For 6 point defects in crystals that contain germanium, distance to the site's neighbours and change in volume per atom were calculated with PBE, using GPAW 26.7.0. The results are collected below.

| crystal | crystal structure | defect | mean distance to neighbours (Å) | change in volume (%) |
|---|---|---|---|---|
| Ge5Sn | P3m1 | Mn-doped, cell of 24 atoms | 2.448 | -2.729 |
| Ge | P6_3/mmc | 6.25% N, −2% biaxial strain in the (0001) plane | 2.170 | -3.396 |
| Si3Ge5 | P-43m | As-doped, cell of 32 atoms | 2.541 | 1.298 |
| MoSiGe | Cmcm | 12.5% W | 2.681 | 0.091 |
| Ti3Pt3Si2Ge | P-6 | Hf-doped, cell of 27 atoms | 3.022 | 1.025 |
| Si2Ge3Sn | P3m1 | Al-doped, cell of 24 atoms | 2.475 | -2.191 |

As-doped Si3Ge5 and Ge with 6.25% N mark the two ends of the range in change in volume per atom, with 1.298 % and -3.396 %. Most crystals with a larger change in volume per atom also have a larger distance to the site's neighbours, with some exceptions. As-doped Si3Ge5 and MoSiGe with 12.5% W go against this. As-doped Si3Ge5 has the larger change in volume per atom (1.298 % against 0.091 %), yet its distance to the site's neighbours, 2.541 Å, is smaller than that of MoSiGe with 12.5% W, 2.681 Å.